The table covers 14 crystals of two elements. For each one it lists the formation energy and minimum direct gap, as calculated in VASP with RPBE.

| crystal | structure | formation energy (eV/atom) | minimum direct gap (eV) |
|---|---|---|---|
| CeO2 | fluorite | −3.2899 | 1.878 |
| AlSb | zinc blende | −0.1900 | 1.182 |
| Al2O3 | C2/m | −2.8238 | 4.672 |
| AlP | zinc blende | −0.6250 | 3.083 |
| Al2O3 | R-3c | −2.8170 | 5.726 |
| Al2O3 | R3m | −2.7356 | 3.960 |
| Cu2Te | C2/c | 0.0521 | 0.361 |
| MgO2 | R-3m | −1.4910 | 2.268 |
| SiC | wurtzite | −0.2695 | 3.952 |
| GaP | zinc blende | −0.4139 | 1.509 |
| FeSi | P2_13 | −0.4516 | 0.175 |
| InP | zinc blende | −0.2350 | 0.415 |
| Al2O3 | R-3 | −2.7621 | 5.581 |
| PbTe | rock salt | −0.4322 | 0.963 |

The highest formation energy in the table belongs to Cu2Te, at 0.0521 eV/atom, and the lowest to CeO2, at −3.2899 eV/atom. As a rule, the crystals with a higher formation energy have a smaller minimum direct gap, though the rule is not strict.

AlSb and FeSi run against this: AlSb has the higher formation energy (−0.1900 eV/atom against −0.4516 eV/atom), yet its minimum direct gap is larger (1.182 eV against 0.175 eV). The series AlP −0.6250 eV/atom, GaP −0.4139 eV/atom, InP −0.2350 eV/atom swaps one element for its heavier neighbour in the same group, and the formation energy rises throughout.